I used GPAW 26.7.0 with TASK to calculate the effective hole mass and minimum direct gap of 6 crystals that contain bismuth, and the table lists the results. Before these calculations, I relaxed the crystal structures with r2SCAN. I obtained the mean atomic mass from the formula, not from the calculations.

| crystal | structure | hole mass (mₑ) | mean atomic mass (u) | minimum direct gap (eV) |
|---|---|---|---|---|
| Cs2AgBiBr6 | Fm-3m | 0.40 | 106.21 | 3.28 |
| LiBiTe2 | R-3m | 1.08 | 117.78 | 1.95 |
| NaMnBi | P4/nmm | 0.32 | 95.64 | 1.62 |
| TaRuBi | half-Heusler | 0.55 | 163.67 | 1.39 |
| TlBiSe2 | R-3m | 0.21 | 142.83 | 1.05 |
| SrAl2Bi2 | P6_3/mmc | 0.13 | 111.91 | 0.49 |

Where one crystal has a larger minimum direct gap than another, its effective hole mass is in most cases larger too. Compared with LiBiTe2, Cs2AgBiBr6 has a larger minimum direct gap, 3.28 eV against 1.95 eV. Its effective hole mass, however, is smaller: 0.40 mₑ for Cs2AgBiBr6 and 1.08 mₑ for LiBiTe2. At 1.08 mₑ, the effective hole mass of LiBiTe2 is the largest in the set. The smallest effective hole mass belongs to SrAl2Bi2, with 0.13 mₑ.